Bulk modulus and Poisson's ratio of crystals of three elements

Calculated values of bulk modulus and Poisson's ratio are given below for 16 crystals of three elements. All were obtained with MACE-MPA-0 using MACE.

```
crystal          structure  bulk modulus (GPa)  Poisson's ratio
ZrCoO3                 R-3              157.43            0.337
MgZnO2               P-4m2              119.89            0.337
Ga4Sb3As             P-43m               49.65            0.275
Ag3I2Br              P-3m1               36.02            0.389
Cu3Ag3Pt              Cmcm              110.46            0.359
Al7As3P4               R3m               90.34            0.308
ScZnTl            P6_3/mmc               75.19            0.260
FeCo2Ni2              C2/m              187.45            0.297
Si2GeO6                 C2               41.51            0.147
Al2Co6C             P4/mmm              201.38            0.309
LaAlO3    cubic perovskite              200.42            0.243
SiCO4                F-43m              183.68            0.330
TiWSi4                F222              214.94            0.226
ScNbC2              P4/mmm              228.29            0.221
HfWN                  P3m1              221.18            0.381
ZrTi2N3               C2/m              236.96            0.277
```

- For these crystals, the bulk modulus cannot be judged from the Poisson's ratio, as no clear trend is seen.
- The Poisson's ratio ranges from 0.147 for Si2GeO6 to 0.389 for Ag3I2Br.
- A mean Poisson's ratio of 0.234 is found for the 3 crystals that contain silicon, compared with 0.307 for the remainder.